Calculated volume per atom and density for crystals that contain tin

The table below lists the volume per atom and density of 6 crystals that contain tin, calculated with PBE in VASP. The mean atomic mass in the table was taken from the formula, not calculated.

```
crystal	structure	volume per atom (Å³)	density (g/cm³)	mean atomic mass (u)
SnO3	I4/mmm	10.2	6.8	41.7
Sc2SnSe5	P4mm	31.3	4.0	75.4
RbSnS	P4/mmm	38.4	3.4	78.7
SnPb3O4	P4mm	21.6	7.7	100.5
Cs2SnI6	Fm-3m	48.5	4.4	127.3
SnPb3Se4	I4/mmm	29.5	7.4	132.0
```

The largest volume per atom in the table was found for Cs2SnI6, at 48.5 Å³. The smallest volume per atom was that of SnO3, at 10.2 Å³. In most cases, the crystals with the higher density showed the smaller volume per atom. Comparing SnPb3O4 with SnO3 gave an exception. SnPb3O4 had a higher density, 7.7 g/cm³ against 6.8 g/cm³, and still a volume per atom that was larger, 21.6 Å³ against 10.2 Å³. SnPb3O4 came out denser than SnO3 despite taking more volume per atom. The reason was its higher mean atomic mass, 100.5 u compared with 41.7 u.